We report the band gap, density and lattice parameter a of 6 crystals with the rock-salt structure that contain nitrogen, calculated at the HSE06 level with VASP.

```
crystal  band gap (eV)  density (g/cm³)   a (Å)
LaN                0.7            6.887  5.2833
YN                 1.1            5.892  4.8773
ZrN                0.0            7.357  4.5629
ScN                0.9            4.304  4.4977
GaN                1.9            7.424  4.2156
AlN                6.1            4.157  4.0309
```

Lattice parameters a range from 4.0309 Å for AlN to 5.2833 Å for LaN. Crystals with a larger band gap tend to have a smaller lattice parameter a. Compared with ZrN, LaN has a larger band gap (0.7 eV versus 0.0 eV) and yet a larger lattice parameter a (5.2833 Å versus 4.5629 Å). Replacing one element by its heavier group neighbour raises lattice parameter a each time: ScN 4.4977 Å, YN 4.8773 Å, LaN 5.2833 Å.